The following table gives calculated values of substitution energy and distance to the site's neighbours for 9 carbon-doped crystals that contain nitrogen. The calculations were carried out in VASP 6.6.1 at the r2SCAN level.

| crystal | crystal structure | defect | substitution energy (eV) | mean distance to neighbours (Å) |
|---|---|---|---|---|
| BN | wurtzite | C-doped, cell of 36 atoms | 4.65 | 1.58 |
| Si2GeN4 | P2_1/m | C-doped, cell of 28 atoms | 3.52 | 1.81 |
| SiGe5N8 | Pm | C-doped, cell of 28 atoms | 2.85 | 1.88 |
| ZrTiN | Pmn2_1 | C-doped, cell of 24 atoms | 1.92 | 2.21 |
| ScN | P6_3/mmc | C-doped, cell of 32 atoms | 4.47 | 2.22 |
| Sc5AlN6 | P2/m | C-doped, cell of 24 atoms | 4.26 | 2.26 |
| YSc4GaN6 | P2/m | C-doped, cell of 24 atoms | 4.15 | 2.29 |
| Zr3N2 | R-3c | C-doped, cell of 30 atoms | 2.14 | 2.31 |
| Hf3N4 | I-43d | C-doped, cell of 28 atoms | 3.65 | 2.41 |

In the present set, the distance to the site's neighbours varies without any clear dependence on the substitution energy. The calculated substitution energy reaches its largest value for C-doped BN, namely 4.65 eV, and its smallest for C-doped ZrTiN, namely 1.92 eV. The 3 crystals that contain scandium have a mean substitution energy of 4.29 eV, while the remaining crystals average 3.12 eV.

All defects considered are neutral, with energies given for atoms exchanged with the pure elements.